**Computed surface energy and net spin moment per atom, films that contain platinum**

For 11 films that contain platinum, the surface energy and net spin moment per atom below were calculated with PBEsol in the unnamed code.

```
crystal        crystal structure    film  surface energy (J/m²)  net moment per atom (μB)
Fe3Pt(111)            Cu3Au type   6.4 Å                    2.3                     2.215
Mn2PtIr(001)                C2/m   4.3 Å                    2.2                     1.903
Fe4CoPt5(110)             P4/mmm   3.8 Å                    2.5                     1.707
Fe5Ni4Pt(110)             P4/mmm   7.2 Å                    2.6                     1.692
Co3Ni2Pt(001)           I4_1/amd  15.8 Å                    2.9                     1.174
MnPt3(111)            Cu3Au type  11.2 Å                    2.0                     1.104
Ni6Pt(11-20)                R-3m   3.8 Å                    2.5                     0.715
Ni2Pt(001)                  Immm  11.6 Å                    2.4                     0.578
CoNiPtRu(110)               P4mm   7.4 Å                    2.8                     0.298
CoCu5Pt(010)                  Cm   5.2 Å                    2.0                     0.266
NiCu2Pt(010)                C2/m   7.9 Å                    2.3                     0.121
```

Split the table: 6 crystals contain nickel, with a mean surface energy of 2.6 J/m². The others average 2.2 J/m². Here the surface energy does not follow the net spin moment per atom in any clear pattern.